# Computed elastic constant C44 and elastic constant C13 for crystals that contain germanium

For 10 crystals that contain germanium, the elastic constant C44 and elastic constant C13 were calculated with rVV10 using VASP. The results are tabulated below.

```
crystal           C44 (GPa)  C13 (GPa)
GeSnTe2 (P4/mmm)       19.2        3.5
GePbC2 (P-6m2)          9.0        8.5
GeSnSe2 (P4/mmm)       21.5       12.2
GeO (P4/nmm)           20.4       14.5
GeSnO2 (P4/nmm)        22.1       15.1
GePbO2 (P4/nmm)        18.0       17.3
GeSnS2 (P4/mmm)        22.1       17.6
GeTe (R3m)             22.8       20.3
Ge4Se3S (R3m)          26.0       26.0
Ge4SeS3 (R3m)          31.2       28.7
```

Where the elastic constant C13 was higher, the elastic constant C44 was usually higher too. GePbO2 and GeSnSe2 went against this tendency. GePbO2 had the higher elastic constant C13 (17.3 GPa against 12.2 GPa), yet its elastic constant C44 (18.0 GPa) was lower than that of GeSnSe2 (21.5 GPa). Across the table, the elastic constant C44 ranged from 9.0 GPa for GePbC2 to 31.2 GPa for Ge4SeS3.